# Table of formation energy and volume per atom for crystals of three elements

The table covers 15 crystals of three elements. Their formation energy and volume per atom were not measured but calculated, using PBEsol as implemented in Quantum ESPRESSO. Unlike the other columns, the mean atomic mass came directly from the formula of each crystal.

| crystal | structure | mean atomic mass (u) | formation energy (eV/atom) | volume per atom (Å³) |
|---|---|---|---|---|
| Nb3W2Mo2 | Fmm2 | 119.8 | -0.034 | 16.3 |
| MnNi6Pt | P4/mmm | 75.3 | -0.056 | 11.2 |
| Hg3Te2Se | P-3m1 | 156.0 | -0.064 | 25.7 |
| BaSrCd10 | P6/mmm | 112.4 | -0.242 | 24.5 |
| NaLi3H4 | Pm-3m | 6.0 | -0.339 | 9.6 |
| Ga3AsP2 | P3m1 | 57.7 | -0.367 | 20.9 |
| ZrGa2Cu | P4/nmm | 73.6 | -0.397 | 16.1 |
| TaWN2 | Cm | 98.2 | -0.539 | 12.0 |
| ZrTiSi4 | Amm2 | 41.9 | -0.707 | 15.1 |
| Mg3CdSe4 | P-43m | 62.7 | -1.046 | 26.6 |
| NaSbO3 | cubic perovskite | 38.5 | -1.472 | 12.1 |
| ZrNbN2 | P4/mmm | 53.0 | -1.573 | 11.1 |
| NbWO4 | Pmn2_1 | 56.8 | -2.262 | 11.3 |
| TiWO4 | P2_1/c | 49.3 | -2.496 | 10.8 |
| SrSiO3 | cubic perovskite | 32.7 | -2.910 | 9.8 |

- The volume per atom was largest for Mg3CdSe4 and smallest for NaLi3H4, with values of 26.6 Å³ and 9.6 Å³.
- Where the mean atomic mass was higher, the volume per atom was mostly larger too.
- Not every pair followed it. Nb3W2Mo2 had a higher mean atomic mass than Mg3CdSe4 (119.8 u against 62.7 u), but a volume per atom of 16.3 Å³, which was smaller than the 26.6 Å³ of Mg3CdSe4.
- The 4 crystals that contain oxygen averaged 11.0 Å³ in volume per atom, while all other crystals averaged 17.2 Å³.
- A close match in mean atomic mass (57.7 u for Ga3AsP2, 56.8 u for NbWO4) did not carry over to the volume per atom, which was 20.9 Å³ and 11.3 Å³ respectively.